### Calculated band gaps for crystals that contain gallium

Listed below are the band gaps of 10 crystals that contain gallium, as calculated with optB88-vdW in Quantum ESPRESSO 7.5. The atomic positions and cell shapes were relaxed with r2SCAN first. Keep in mind that the mean atomic mass comes from the chemical formula, not from the calculations.

```
crystal	band gap (eV)	mean atomic mass (u)
Ga2O3 (Pbcn)	2.5	37
Al4GaAsP4 (R3m)	1.5	38
Y6ScGaN8 (R-3m)	0.4	48
AlGa3InP5 (R3m)	1.0	51
AlGa3TlP5 (R3m)	0.5	60
Al2GaInSb4 (P-42m)	0.3	91
AlGa2InSb4 (P-42m)	0.0	96
GaIn2BSb4 (Pm)	0.0	100
Ga3InSb4 (P-43m)	0.0	101
GaInSb2 (P3m1)	0.0	107
```

Splitting the table helps here: the 5 crystals that contain antimony have an average band gap of 0.1 eV, the other crystals one of 1.2 eV. On the whole, a higher mean atomic mass tends to come with a smaller band gap. AlGa3InP5 and Y6ScGaN8 go against this tendency. With a mean atomic mass of 51 u, AlGa3InP5 is above Y6ScGaN8 (48 u), while the band gap of AlGa3InP5, 1.0 eV, is larger than that of Y6ScGaN8, 0.4 eV.

Keep in mind that calculations like these don't show whether all of these crystals can actually be made. Some of them exist only on paper.